The effective hole mass and effective electron mass shown for these 7 sheets that contain tellurium are calculated values, obtained with GLLB-SC in GPAW. The atomic positions and cell shapes were taken from rev-vdW-DF2 relaxations done beforehand.

```json
[
  {"crystal": "Sn2BiSb3Te8", "form": "single layer", "hole mass (mₑ)": 0.2, "electron mass (mₑ)": 0.119},
  {"crystal": "GeSnBi4Te8", "form": "single layer", "hole mass (mₑ)": 0.6, "electron mass (mₑ)": 0.121},
  {"crystal": "Ge4TeSeS2", "form": "2 layers", "hole mass (mₑ)": 0.5, "electron mass (mₑ)": 0.215},
  {"crystal": "W2Te3Se", "form": "single layer", "hole mass (mₑ)": 0.4, "electron mass (mₑ)": 0.367},
  {"crystal": "WMoTe4", "form": "2 layers", "hole mass (mₑ)": 0.5, "electron mass (mₑ)": 0.460},
  {"crystal": "MoTe2", "form": "single layer", "hole mass (mₑ)": 0.7, "electron mass (mₑ)": 0.559},
  {"crystal": "MoTeSe", "form": "2 layers", "hole mass (mₑ)": 0.7, "electron mass (mₑ)": 0.621}
]
```

Sn2BiSb3Te8 has the smallest effective electron mass in the set, 0.119 mₑ, while that of MoTeSe is the largest, at 0.621 mₑ. A larger effective electron mass generally goes with a larger effective hole mass here, although individual crystals may not follow it.

One pair that goes against it is W2Te3Se and GeSnBi4Te8. Although W2Te3Se has the larger effective electron mass, 0.367 mₑ compared with 0.121 mₑ, its effective hole mass of 0.4 mₑ is smaller than the 0.6 mₑ of GeSnBi4Te8. A close match in effective electron mass does not guarantee one in effective hole mass. Sn2BiSb3Te8 (0.119 mₑ) and GeSnBi4Te8 (0.121 mₑ) show this, with effective hole masses of 0.2 mₑ and 0.6 mₑ.